# Computed values of densities of states near the Fermi level for crystals that contain nitrogen

For 8 crystals that contain nitrogen, the densities of states near the Fermi level given below were calculated with RPBE, using VASP. The crystal structures were relaxed beforehand with PBE, a different method from the one used for these values. The mean atomic mass given in the table derives from the formula alone.

```
crystal         mean atomic mass (u)  DOS within 0.2 eV of the Fermi level (states/eV per atom)
TaMoN2 (P-6m2)                  76.2                                                      0.409
GaFe2N3 (Imm2)                  37.2                                                      0.556
Nb5VN3 (Cm)                     61.9                                                      0.452
Fe3N (P6_322)                   45.4                                                      0.756
WMoN (P2/m)                     97.9                                                      0.559
ZrTiN2 (R-3m)                   41.8                                                      0.408
Ni3N (P6_322)                   47.5                                                      0.596
HfTi4N5 (Immm)                  44.0                                                      0.421
```

For these crystals, the density of states near the Fermi level and the mean atomic mass appear unrelated. GaFe2N3 and WMoN differ little in density of states near the Fermi level, 0.556 states/eV per atom compared with 0.559 states/eV per atom, but considerably in mean atomic mass, 37.2 u compared with 97.9 u. Fe3N has the highest density of states near the Fermi level in the table, 0.756 states/eV per atom. The lowest value, 0.408 states/eV per atom, belongs to ZrTiN2.